# Crystals of space group P3m1: calculated density, formation energy and mean nearest-neighbour distance

For 14 crystals of space group P3m1, density, formation energy and mean nearest-neighbour distance were computed using vdW-DF-C09 in SIESTA 5.4.2, and the results are collected below. The column for mean atomic mass is taken from the formula of each crystal.

```
crystal,mean atomic mass (u),density (g/cm³),formation energy (eV/atom),mean nearest-neighbour distance (Å)
Ag9Pd5,107.35,11.166,0.0041,2.79
GaGe2SbSe5,81.29,5.725,-0.3453,2.75
VWTe2Se2,107.99,8.001,-0.3602,2.60
In6AsP5,76.56,4.799,-0.1626,2.58
Al3NiPtRh,72.94,9.066,-0.8384,2.54
Al3Sb2P,59.24,3.690,-0.2242,2.53
VWTe2S2,92.35,7.418,-0.5940,2.51
Si3Ge2Sn2C3,50.30,5.061,0.2721,2.14
ZnSnO2,54.02,5.991,-1.2723,2.09
NbVC,51.95,6.997,-0.5092,2.09
Si3C,24.07,2.693,0.2921,2.04
Zn5CdO6,44.61,5.924,-1.5427,1.98
MgZnO2,30.42,4.200,-2.2124,1.98
Zn5CuO6,40.54,5.723,-1.4462,1.96
```

At 2.79 Å, the mean nearest-neighbour distance of Ag9Pd5 is the largest in the set, while Zn5CuO6 sits at the bottom with 1.96 Å. Broadly, where the mean atomic mass is higher, the mean nearest-neighbour distance is larger too. Not every pair fits. VWTe2S2 has 92.35 u for the mean atomic mass and In6AsP5 has 76.56 u, but the mean nearest-neighbour distance of VWTe2S2 (2.51 Å) is smaller than that of In6AsP5 (2.58 Å).